# Table of band gap, lattice parameter a and density for crystals of space group R-3m that contain chlorine

Calculated values, PBE+D3(BJ) in the unnamed code: band gap, lattice parameter a and density for 8 crystals of space group R-3m that contain chlorine, one row per crystal. I took the mean atomic mass from the formula, not from the calculations.

```
crystal  band gap (eV)  a (Å)  mean atomic mass (u)  density (g/cm³)
CdCl2             3.46  3.856                    61             4.03
NiCl2             1.04  3.454                    43             3.64
AlAuCl4           0.00  3.711                    61             4.76
InAuCl4           0.00  4.033                    76             5.14
ZnCl2             4.21  3.557                    45             3.53
CaCl2             5.18  4.111                    37             2.25
HfNCl             2.18  3.574                    76             7.42
MgCl2             5.56  3.624                    32             2.37
```

Where the density is higher, the band gap is usually smaller. The rule is not strict. One exception is HfNCl: its density is higher than that of AlAuCl4 (7.42 g/cm³ against 4.76 g/cm³), yet its band gap is larger (2.18 eV against 0.00 eV).